Computed minimum direct gaps in a set of crystals of three elements

For 11 crystals of three elements, the minimum direct gaps were calculated with PBE+D3(BJ), using Quantum ESPRESSO 7.5. The results are given in the following table. The mean atomic mass requires no calculation of the kind described here. It is fixed by the formula.

| crystal | structure | minimum direct gap (eV) | mean atomic mass (u) |
|---|---|---|---|
| H3OF | Pnma | 6.878 | 7.6 |
| LiH2N | I-4 | 3.785 | 5.7 |
| InClO | Pmmn | 2.656 | 55.4 |
| Hg3B2O6 | R-3c | 2.554 | 65.4 |
| AlB3N4 | C2/m | 2.428 | 14.4 |
| MgHgCl4 | P-4m2 | 2.359 | 61.1 |
| Bi2SeO2 | R-3m | 1.547 | 105.8 |
| NaBiO2 | P4mm | 1.262 | 66.0 |
| GaCuS2 | I-42d | 0.848 | 49.3 |
| InBiSe3 | P2_1/m | 0.465 | 112.1 |
| Bi3Te2Se | P3m1 | 0.207 | 160.2 |

Of all entries, H3OF has the largest minimum direct gap (6.878 eV) and Bi3Te2Se the smallest (0.207 eV). The data indicate that a smaller minimum direct gap is usually found alongside a higher mean atomic mass. Hg3B2O6 and GaCuS2 do not follow the tendency. The mean atomic mass is 65.4 u for Hg3B2O6 and 49.3 u for GaCuS2, so higher for Hg3B2O6, while the minimum direct gap of Hg3B2O6 (2.554 eV) is larger than that of GaCuS2 (0.848 eV).